Computed gap between filled and empty levels and defect formation energy for point defects in crystals that contain oxygen

Calculations with PBEsol, carried out in Quantum ESPRESSO, provide the gap between filled and empty levels and defect formation energy of the 7 point defects in crystals that contain oxygen listed below.

\begin{tabular}{lrrrr}
\hline
crystal & crystal structure & defect & gap between filled and empty levels (eV) & defect formation energy (eV) \\
\hline
CdBiClO2 & – & Cd vacancy, sheet, cell of 19 atoms & 0.83 & 4.12 \\
MgGaInO4 & R3m & H interstitial, cell of 29 atoms & 0.00 & 1.27 \\
YScTa2O8 & P2 & Sc-on-Ta antisite (site 2 of 2), cell of 24 atoms & 0.00 & 4.18 \\
LiAlO2 & R-3m & Li vacancy, −0.75\% biaxial strain in the (0001) plane, cell of 27 atoms & 0.00 & 5.02 \\
Al2AsPO8 & I-4 & Al vacancy, cell of 23 atoms & 0.32 & 13.50 \\
MgZnCd2O4 & R3m & Cd-on-Zn antisite, cell of 32 atoms & 0.20 & 0.84 \\
ZrTiPb2O6 & Pmm2 & Ti-on-Pb antisite, cell of 30 atoms & 0.06 & -1.19 \\
\hline
\end{tabular}

Within this set of crystals, the defect formation energy shows no evident dependence on the gap between filled and empty levels. Only neutral defects are considered here. Atoms added or removed are exchanged with the pure elements.